Band gaps across crystals that contain sulfur

We ran G0W0@PBE in VASP on 17 crystals that contain sulfur. What came out is the band gaps you see in the table. We didn't relax the structures in this step. They'd been relaxed with r2SCAN+rVV10 before. The mean atomic mass is just the formula, worked out. No calculation needed.

```
crystal       structure  mean atomic mass (u)  band gap (eV)
MgSnTeS             R3m                 75.67           0.46
Pb2SeS             P4mm                131.36           0.46
Mo2Te2SeS          P3m1                 93.02           0.67
Mo2TeS3            P3m1                 69.28           0.71
Ge4Te2SeS            Pm                 82.09           0.71
Sn2SeS           Pmc2_1                 87.11           0.78
Mo4Te5SeS2           Cm                 97.07           0.84
W2Te2SeS           P3m1                122.32           0.84
W2TeS3             P3m1                 98.58           0.88
ZrHf2Se5S          P3m1                 97.24           1.05
SnS                Pnma                 75.38           1.06
WMo3Te3Se3S2         Pm                 96.29           1.08
WMo3TeSe3S4          Pm                 80.37           1.18
PtS2          CdI2 type                 86.40           1.21
WSeS                 Pm                 98.29           1.34
WMo3S8             Pmm2                 60.68           1.35
Tl3AsSeS2            Cm                118.74           1.41
```

WSeS and WMo3S8 have nearly equal band gaps, 1.34 eV and 1.35 eV. Their mean atomic masses differ clearly, 98.29 u and 60.68 u. What about the band gap and the mean atomic mass? In this table I don't see a clear link between them. Average the band gap over the 9 crystals that contain tellurium. You get 0.82 eV. Over the rest, 1.08 eV.